The table below lists the electron affinity, effective electron mass, layer spacing and ionisation energy of 6 sheets that contain sulfur, all calculated with rVV10 in the unnamed plane-wave code.

```
crystal      form  electron affinity (eV)  electron mass (mₑ)  layer spacing (Å)  ionisation energy (eV)
SnS2     2 layers                   5.527                0.39             5.8521                     6.9
SiS2     2 layers                   5.257                0.29             5.8558                     6.6
InS      3 layers                   5.294                0.19             8.1206                     6.1
MoS2     2 layers                   4.486                0.48             6.1973                     5.6
InSbS    2 layers                   4.157                0.20             5.6008                     5.4
In2SiS3  2 layers                   3.142                0.88             5.9088                     5.0
```

A larger electron affinity mostly goes with a higher ionisation energy here, although the trend is not strict. Not all crystals follow this pattern. The electron affinity is larger for InS (5.294 eV) than for SiS2 (5.257 eV), whereas the ionisation energy of InS (6.1 eV) is lower than that of SiS2 (6.6 eV).

The electron affinity ranges from 3.142 eV for In2SiS3 up to 5.527 eV for SnS2. The mean electron affinity is 4.198 eV among the 3 crystals that contain indium, compared with 5.090 eV among the rest.